The table below lists the defect formation energy, maximum shift of a host atom and outward shift of the neighbours of 11 yttrium vacancies, as I calculated them with SevenNet-l3i5 in SevenNet.

<table>
<tr><th>crystal</th><th>crystal structure</th><th>defect</th><th>defect formation energy (eV)</th><th>max. shift of a host atom (Å)</th><th>mean outward shift of neighbours (Å)</th></tr>
<tr><td>Y2ScAlO6</td><td>R3</td><td>Y vacancy (site 2 of 2), cell of 39 atoms</td><td>11.44</td><td>0.43</td><td>0.305</td></tr>
<tr><td>LuYF6</td><td>P2/m</td><td>Y vacancy, cell of 31 atoms</td><td>18.22</td><td>1.76</td><td>0.282</td></tr>
<tr><td>YNbO4</td><td>P2/c</td><td>Y vacancy, cell of 23 atoms</td><td>12.77</td><td>0.82</td><td>0.276</td></tr>
<tr><td>YTaO4</td><td>P2/c</td><td>Y vacancy, cell of 23 atoms</td><td>12.95</td><td>0.79</td><td>0.257</td></tr>
<tr><td>LaYAl2O6</td><td>R32</td><td>Y vacancy, cell of 39 atoms</td><td>11.20</td><td>0.24</td><td>0.239</td></tr>
<tr><td>YAlO3</td><td>Imma</td><td>Y vacancy, cell of 39 atoms</td><td>11.86</td><td>0.22</td><td>0.195</td></tr>
<tr><td>Y2TaNbO8</td><td>C2</td><td>Y vacancy (site 2 of 2), cell of 23 atoms</td><td>14.09</td><td>0.44</td><td>0.183</td></tr>
<tr><td>NaYS2</td><td>R-3m</td><td>Y vacancy, cell of 27 atoms</td><td>8.97</td><td>0.18</td><td>0.175</td></tr>
<tr><td>YAu</td><td>CsCl type</td><td>Y vacancy, cell of 31 atoms</td><td>0.03</td><td>0.18</td><td>0.147</td></tr>
<tr><td>YScInN3</td><td>P3m1</td><td>Y vacancy, cell of 23 atoms</td><td>6.89</td><td>0.14</td><td>0.117</td></tr>
<tr><td>YCu4Au</td><td>F-43m</td><td>Y vacancy, cell of 23 atoms</td><td>3.29</td><td>0.06</td><td>-0.031</td></tr>
</table>

I find that a larger maximum shift of a host atom usually goes with a larger outward shift of the neighbours here. I note the Y vacancy in YNbO4 and the Y vacancy in Y2ScAlO6 as one departure from the rule. The maximum shift of a host atom of the Y vacancy in YNbO4 (0.82 Å) is larger than that of the Y vacancy in Y2ScAlO6 (0.43 Å), and still its outward shift of the neighbours, 0.276 Å, is smaller than 0.305 Å. Of the crystals listed, the Y vacancy in Y2ScAlO6 has the largest outward shift of the neighbours (0.305 Å) and the Y vacancy in YCu4Au the smallest outward shift of the neighbours (-0.031 Å). The defects carry no charge, and each energy assumes that atoms are exchanged with the pure elements.